Volume per atom and density of crystals that contain titanium

This screening covered 15 crystals that contain titanium. Their volume per atom and density were computed with PBE in VASP 6.6.1 and are collected in the table. Keep in mind that the mean atomic mass is taken from the formula and is not an output of the calculations.

| crystal | mean atomic mass (u) | volume per atom (Å³) | density (g/cm³) |
|---|---|---|---|
| TiTa7 (P4/mmm) | 164 | 18.1 | 15.03 |
| Ho4Ti (Im-3m) | 142 | 32.7 | 7.20 |
| Ti2W3 (R-3m) | 129 | 16.1 | 13.33 |
| TiRu4 (P2_1/m) | 90 | 14.2 | 10.57 |
| TiAs3Te (P-6m2) | 80 | 22.1 | 6.01 |
| CsTi2 (CdI2 type) | 76 | 27.2 | 4.65 |
| ZrTi (Cmmm) | 70 | 20.3 | 5.69 |
| Ti2SeS (Pmn2_1) | 52 | 16.4 | 5.22 |
| Zr3TiB4 (Im-3m) | 46 | 13.2 | 5.75 |
| Ti3Si2 (P6_3/m) | 40 | 16.3 | 4.07 |
| Ti3Al5Ni2 (P4/mmm) | 40 | 14.6 | 4.51 |
| TiMoSi6 (Amm2) | 39 | 14.7 | 4.42 |
| Ti2C (Fd-3m) | 36 | 13.4 | 4.44 |
| SrTi2O4 (I4/mmm) | 35 | 11.6 | 5.07 |
| TiC (R3m) | 30 | 10.2 | 4.89 |

On the whole, the higher the mean atomic mass, the higher the density. The rule does not hold for every pair. Although Ti3Si2 has the higher mean atomic mass (40 u, compared with 30 u for TiC), its density of 4.07 g/cm³ is lower than the 4.89 g/cm³ of TiC. Although its atoms are heavier, Ti3Si2 is the less dense of the two because they take up more room, 16.3 Å³ per atom against 10.2 Å³ for TiC.